Below are 9 crystals that contain oxygen. The columns give their volume per atom and density. These values come from PBE calculations in VASP. The mean atomic mass is not a calculated result. It follows from the formula.

| crystal | volume per atom (Å³) | density (g/cm³) | mean atomic mass (u) |
|---|---|---|---|
| B3O4 (I-43d) | 6.6 | 3.45 | 13.78 |
| LiAl3O (P-3m1) | 13.4 | 2.58 | 20.78 |
| ZrSi3O8 (P-42m) | 12.9 | 3.27 | 25.29 |
| CsO7 (Fm-3m) | 10.9 | 4.65 | 30.61 |
| MnO (I-43m) | 17.2 | 3.43 | 35.47 |
| HfSiO4 (Cmmm) | 10.4 | 7.23 | 45.10 |
| In2GeO2 (I4/mmm) | 17.8 | 6.24 | 66.85 |
| Sr4NbO (F-43m) | 39.4 | 3.23 | 76.56 |
| Hf2TaO3 (R-3m) | 15.5 | 10.47 | 97.65 |

Crystals with a higher mean atomic mass mostly have a larger volume per atom as well. This is a tendency, not a strict rule. Compare HfSiO4 with LiAl3O. The mean atomic mass is higher for HfSiO4, at 45.10 u against 20.78 u. The volume per atom of HfSiO4, 10.4 Å³, is nevertheless smaller than that of LiAl3O, 13.4 Å³. The volume per atom ranges from 6.6 Å³ to 39.4 Å³. The low end is B3O4. The high end is Sr4NbO.